**Table of change in volume per atom and distance to the site's neighbours for tungsten-doped crystals**

MACE-MPA-0 calculations in MACE gave the change in volume per atom and distance to the site's neighbours listed here for 7 tungsten-doped crystals.

\begin{tabular}{lrrrr}
\hline
crystal & crystal structure & defect & change in volume (\%) & mean distance to neighbours (Å) \\
\hline
BaSi2 & Pnma & W-doped, cell of 24 atoms & -0.474 & 2.5984 \\
ZrNi & Cmcm & W-doped, cell of 24 atoms & -2.152 & 2.5978 \\
HfTi2CN2 & P-3m1 & W-doped, cell of 24 atoms & -1.697 & 2.1872 \\
HfO2 & P2\_1/c & W-doped, cell of 24 atoms & -0.223 & 2.1558 \\
TaNb3C3 & R3m & W-doped, cell of 28 atoms & -0.669 & 2.1198 \\
SiC & zinc blende & W-doped, cell of 54 atoms & 1.357 & 2.0157 \\
Li2NbBiO6 & R-3 & W-doped, cell of 40 atoms & -0.145 & 1.9607 \\
\hline
\end{tabular}

Distance to the site's neighbours and change in volume per atom mostly run opposite: a larger distance to the site's neighbours usually comes with a smaller change in volume per atom. W-doped BaSi2 and W-doped HfTi2CN2 are an exception. With 2.5984 Å against 2.1872 Å, W-doped BaSi2 has the larger distance to the site's neighbours, yet its change in volume per atom of −0.474 % is larger than the −1.697 % of W-doped HfTi2CN2. Compare W-doped BaSi2 and W-doped ZrNi: nearly equal distance to the site's neighbours (2.5984 Å, 2.5978 Å), clearly different change in volume per atom (−0.474 %, −2.152 %).